In this table you will find 9 crystals that contain fluorine. I computed their volume per atom and density with PBE, running CP2K 2026.2. I have included the mean atomic mass, but it was not calculated in the same sense as the other columns. It comes from the formula alone.

```json
[
  {"crystal": "K2TiF6 (P-3m1)", "mean atomic mass (u)": 26.67, "volume per atom (Å³)": 15.61, "density (g/cm³)": 2.84},
  {"crystal": "KNbF6 (P4_2/mcm)", "mean atomic mass (u)": 30.75, "volume per atom (Å³)": 17.89, "density (g/cm³)": 2.85},
  {"crystal": "KAsF6 (R-3)", "mean atomic mass (u)": 28.50, "volume per atom (Å³)": 15.68, "density (g/cm³)": 3.02},
  {"crystal": "NaLiCr2F8 (Immm)", "mean atomic mass (u)": 23.83, "volume per atom (Å³)": 12.53, "density (g/cm³)": 3.16},
  {"crystal": "BaWF6 (Fm-3m)", "mean atomic mass (u)": 54.39, "volume per atom (Å³)": 24.54, "density (g/cm³)": 3.68},
  {"crystal": "InF3 (R-3c)", "mean atomic mass (u)": 42.95, "volume per atom (Å³)": 16.28, "density (g/cm³)": 4.38},
  {"crystal": "Cd2SnF6 (Cmcm)", "mean atomic mass (u)": 50.84, "volume per atom (Å³)": 14.91, "density (g/cm³)": 5.66},
  {"crystal": "HfTeF2 (P4/mmm)", "mean atomic mass (u)": 86.02, "volume per atom (Å³)": 23.71, "density (g/cm³)": 6.03},
  {"crystal": "BaHgF4 (R-3m)", "mean atomic mass (u)": 68.99, "volume per atom (Å³)": 17.78, "density (g/cm³)": 6.44}
]
```

If we sort the table by volume per atom, NaLiCr2F8 comes at one end with 12.53 Å³ and BaWF6 at the other with 24.54 Å³. Broadly, I see volume per atom and mean atomic mass rising and falling together here, in the sense that a larger volume per atom tends to come with a higher mean atomic mass.

I would point to KNbF6 and Cd2SnF6 as a case that goes against this. Although KNbF6 has the larger volume per atom (17.89 Å³, compared with 14.91 Å³), its mean atomic mass (30.75 u) is lower than that of Cd2SnF6 (50.84 u). I would single out KNbF6 and BaHgF4: close in volume per atom (17.89 Å³, 17.78 Å³), clearly apart in mean atomic mass (30.75 u, 68.99 u).